For 15 crystals with the half-Heusler structure that contain silicon, the table lists Fermi velocity, density of states near the Fermi level and lattice parameter a. These are calculated values, obtained with LDA in VASP. The mean atomic masses come straight from the chemical formulae rather than from the calculations.

| crystal | mean Fermi velocity (×10⁵ m/s) | mean atomic mass (u) | DOS within 0.2 eV of the Fermi level (states/eV per atom) | a (Å) |
|---|---|---|---|---|
| PtSiC | 5.5 | 78 | 0.433 | 5.4051 |
| CuSiC | 6.3 | 35 | 0.475 | 5.1609 |
| NiPtSi | 6.9 | 94 | 0.582 | 5.5158 |
| NiMoSi | 2.0 | 61 | 1.479 | 5.5033 |
| FeSiAs | 3.9 | 53 | 0.677 | 5.4586 |
| PtMoSi | 2.6 | 106 | 1.212 | 5.8421 |
| NiSiAs | 5.9 | 54 | 0.574 | 5.5934 |
| NbNiSi | 3.2 | 60 | 0.897 | 5.5781 |
| NiSiC | 4.7 | 33 | 0.271 | 4.9685 |
| PdSiAs | 6.9 | 70 | 0.523 | 5.9016 |
| CoSiC | 5.3 | 33 | 0.425 | 4.9277 |
| PdSiC | 5.1 | 49 | 0.464 | 5.3573 |
| NiPdSi | 7.2 | 64 | 0.569 | 5.4866 |
| TaNiSi | 3.9 | 89 | 0.714 | 5.5780 |
| IrMoSi | 3.9 | 105 | 0.711 | 5.7864 |

The table suggests that the mean atomic mass tends to be higher in crystals whose lattice parameter a is larger, at least as a rule. There are exceptions, such as NiSiAs compared with PtSiC. The lattice parameter a is larger for NiSiAs, at 5.5934 Å rather than 5.4051 Å, and yet the mean atomic mass is lower, at 54 u rather than 78 u. Likewise, PdSiAs has a lattice parameter a of 5.9016 Å and NiPtSi one of 5.5158 Å, so the lattice parameter a of PdSiAs is larger. Even so, the mean atomic mass of PdSiAs (70 u) is lower than that of NiPtSi (94 u). Down the group, the lattice parameter a climbs step by step: NiSiC 4.9685 Å, PdSiC 5.3573 Å, PtSiC 5.4051 Å.